Change in volume per atom and distance to the site's neighbours of point defects in crystals that contain germanium

Here we give calculated change in volume per atom and distance to the site's neighbours for 7 point defects in crystals that contain germanium. All values come from rev-vdW-DF2 runs in CP2K.

```
crystal     crystal structure                      defect  change in volume (%)  mean distance to neighbours (Å)
SiGe4                    R-3m  Bi-doped, cell of 30 atoms                  3.34                           2.7542
Si8GeSn3                 P31m                    4.17% Sb                  1.83                           2.7450
GeSn4Se5S5               P3m1                      20% Cl                  1.35                           2.8942
LaIrGe3                  I4mm  Sb-doped, cell of 25 atoms                  1.99                           2.5811
GeO2                   rutile                    12.5% Sb                  6.22                           2.0668
Ti2Ge2Te5               P-3m1                      25% Al                 -0.82                           2.9292
Ge                   P6_3/mmc                    12.5% Li                  2.93                           2.7797
```

Broadly, a larger distance to the site's neighbours goes with a smaller change in volume per atom in this set. Compare Bi-doped SiGe4 and Sb-doped LaIrGe3: Bi-doped SiGe4 has the larger distance to the site's neighbours, 2.7542 Å against 2.5811 Å, yet its change in volume per atom of 3.34 % is larger than the 1.99 % found for Sb-doped LaIrGe3. Of all entries, GeO2 with 12.5% Sb has the largest change in volume per atom, at 6.22 %, and Ti2Ge2Te5 with 25% Al the smallest, at -0.82 %.